# Crystals that contain sulfur: Debye temperature, band gap and shear modulus

Below are the Debye temperature, band gap and shear modulus of 8 crystals that contain sulfur. None of these numbers are measured. They come from SOGGA calculations done in VASP.

```
crystal    structure  elastic Debye temperature (K)  band gap (eV)  shear modulus (GPa)
W2S5O         I4/mmm                         353.10          0.000                   45
HgS         wurtzite                         163.17          0.000                   16
Zn2BeSeS2      I-4m2                         373.84          2.354                   38
Hg2SeS            Cm                         150.55          0.000                   14
In4SeC2S         I-4                         297.82          0.510                   36
MgZn2SeS2      I-4m2                         307.62          1.953                   25
Al4SeC2S         I-4                         582.41          1.253                   62
Lu4SeS3        Pm-3m                         268.60          0.000                   44
```

On the whole, the Debye temperature rises along with the band gap: where the band gap is larger, the Debye temperature is usually higher too. In4SeC2S goes against this. Its band gap is larger than that of W2S5O (0.510 eV against 0.000 eV), yet its Debye temperature is lower (297.82 K against 353.10 K).